I calculated the minimum direct gap, ionisation energy and electron affinity of 9 films that contain indium with PBE+D4, using CP2K, and collected the results in the table below. All structures come from an earlier relaxation with PBEsol, and I used them as they were.

```
crystal,crystal structure,film,minimum direct gap (eV),ionisation energy (eV),electron affinity (eV)
InP(110),zinc blende,18.7 Å,1.00,5.29,4.28
In3AsP2(100),I-4m2,4.2 Å,1.67,5.27,3.60
InAs(110),zinc blende,4.3 Å,1.60,5.10,3.55
Al2In3As4N(010),R3m,6.0 Å,0.46,5.02,4.58
GaInAs2(100),–,"12 Å, As at the surface",0.93,4.98,4.05
GaIn2As2N(100),Imm2,5.8 Å,0.86,4.86,4.18
Ga3In3SbAs5(100),–,"12 Å, Sb at the surface",0.96,4.85,3.89
GaInSb2(11-20),R3m,4.5 Å,1.32,4.75,3.70
InCuO2(11-20),P6_3/mmc,6.6 Å,0.24,4.60,4.37
```

I find the largest minimum direct gap for In3AsP2(100) (1.67 eV) and the smallest minimum direct gap for InCuO2(11-20) (0.24 eV). I see a tendency for crystals with a larger minimum direct gap to have a smaller electron affinity, with some exceptions. This does not hold for InP(110) and GaInAs2(100): InP(110) has the larger minimum direct gap of the two, 1.00 eV against 0.93 eV, and still the larger electron affinity, 4.28 eV against 4.05 eV.